**Computed formation energy, minimum optical phonon frequency and bulk modulus for crystals of space group Pm**

The table lists the formation energy, minimum optical phonon frequency and bulk modulus of 10 crystals of space group Pm, as calculated with PET-OMat-S in UPET.

```
crystal      formation energy (eV/atom)  min. optical phonon at Γ (cm⁻¹)  bulk modulus (GPa)
Sc5Al3N8                         −1.629                            146.1              207.25
Ni2IrMoSi4                       −0.397                            114.2              174.62
Co4SiGe3                         −0.272                            103.2              157.49
Al2Ni4BiSb                       −0.234                             96.2              114.76
Al4B4P3N5                        −0.511                             89.5              160.16
SiGeSnN4                         −0.258                             79.5              145.42
NiPt2RuSi4                       −0.607                             79.2              179.26
Ni3PdPt2Si2                      −0.467                             59.2              192.70
CuAg4PdSn2                       −0.081                             55.7               87.38
ZrPt4MoSi6                       −0.629                             33.1              159.15
```

Of the listed crystals, CuAg4PdSn2 has the highest formation energy, at −0.081 eV/atom, and Sc5Al3N8 the lowest, at −1.629 eV/atom. In general, the formation energy is lower where the bulk modulus is higher. One exception is given by Ni3PdPt2Si2 and ZrPt4MoSi6, with values of bulk modulus of 192.70 GPa and 159.15 GPa and values of formation energy of −0.467 eV/atom and −0.629 eV/atom. Here the crystal with the higher bulk modulus, Ni3PdPt2Si2, has the higher formation energy. The mean formation energy is −0.799 eV/atom for the 3 crystals that contain nitrogen and −0.384 eV/atom for all others.